The following table gives calculated values of distance to the site's neighbours and change in volume per atom for 16 point defects in crystals that contain titanium. The calculations were carried out in SevenNet at the SevenNet-l3i5 level.

| crystal | crystal structure | defect | mean distance to neighbours (Å) | change in volume (%) |
|---|---|---|---|---|
| HfTi2NbN4 | C2/m | 25% Zr | 2.24 | 0.229 |
| TiAl6Mo | P4/mmm | Hg-doped, cell of 32 atoms | 2.85 | 1.203 |
| Hf2Ti3N5 | R-3m | 16.7% Zr | 2.30 | 2.360 |
| Hf3Ti5Si8 | Pm | 6.25% Al | 2.68 | 0.942 |
| ZrHf2Ti2N5 | Imm2 | 10% C | 2.20 | 0.614 |
| Ti2AlN | P6_3/mmc | F-doped, cell of 32 atoms | 2.17 | 0.826 |
| Sr2TiNbO6 | P4/mmm | 8.33% N | 1.96 | −0.049 |
| TiN | rock salt | Sn-doped, cell of 32 atoms | 2.18 | 2.553 |
| Ti4NbN5 | Immm | 10% O | 2.24 | 0.762 |
| TiO2 | P4_2/mnm | Ag-doped, cell of 48 atoms | 2.11 | 0.956 |
| ZrTiO4 | I-4m2 | Bi-doped, cell of 30 atoms | 2.24 | 4.307 |
| Ti3Nb3Al2C4 | P-3m1 | 25% Zn | 2.99 | −0.368 |
| TiTaW2Si4 | Pmm2 | 12.5% Zn | 2.85 | 1.500 |
| TiPt3Si4 | Pm | Ge-doped, cell of 32 atoms | 2.70 | 0.837 |
| SrTiO3 | cubic perovskite | 14.3% In | 2.11 | 3.257 |
| Ti2Ta2NbC5 | R3m | 20% B | 2.28 | 1.660 |

At the upper end of the distance to the site's neighbours values stands Ti3Nb3Al2C4 with 25% Zn with 2.99 Å, and at the lower end stands Sr2TiNbO6 with 8.33% N with 1.96 Å. The values of distance to the site's neighbours give no useful indication of the change in volume per atom within this set of crystals. ZrHf2Ti2N5 with 10% C and Bi-doped ZrTiO4 have nearly the same distance to the site's neighbours, 2.20 Å and 2.24 Å, but clearly different values of change in volume per atom, namely 0.614 % and 4.307 %.